**Calculated defect formation energy, maximum atomic spin moment and maximum shift of a host atom of point defects in crystals that contain nitrogen**

The following table gives the defect formation energy, maximum atomic spin moment and maximum shift of a host atom of 6 point defects in crystals that contain nitrogen. Every value in it was calculated with PBEsol in Quantum ESPRESSO 7.5.

| crystal | crystal structure | defect | defect formation energy (eV) | max. spin moment of an atom (μB) | max. shift of a host atom (Å) |
|---|---|---|---|---|---|
| Ge2SiN4 | P2_1/m | Si vacancy, cell of 27 atoms | 11.77 | 0.6 | 0.180 |
| Si3Ge3N8 | C2 | Si vacancy (site 2 of 2), cell of 27 atoms | 10.53 | 0.4 | 0.215 |
| HfSi4GeN8 | I-4 | Si vacancy, cell of 27 atoms | 10.29 | 0.5 | 0.592 |
| Al5BN6 | R3 | Al vacancy (site 2 of 3), cell of 47 atoms | 8.25 | 0.4 | 0.286 |
| GaInN2 | R3m | Ga vacancy, cell of 27 atoms | 7.13 | 0.4 | 0.385 |
| Ge3N4 | P6_3/m | N interstitial, cell of 29 atoms | 4.49 | 0.2 | 0.805 |

If I compare two crystals from the table, the one with the higher defect formation energy more often than not has the smaller maximum shift of a host atom. Compare the Si vacancy in HfSi4GeN8 and the Al vacancy in Al5BN6. The defect formation energy is 10.29 eV for the Si vacancy in HfSi4GeN8 and 8.25 eV for the Al vacancy in Al5BN6, the maximum shift of a host atom 0.592 Å and 0.286 Å. Here the crystal with the higher defect formation energy has the larger maximum shift of a host atom, contrary to the trend. If we sort the table by maximum shift of a host atom, the Si vacancy in Ge2SiN4 comes at one end with 0.180 Å and the N interstitial in Ge3N4 at the other with 0.805 Å. All defects here carry no charge. Their energies assume that atoms are exchanged with the pure elements.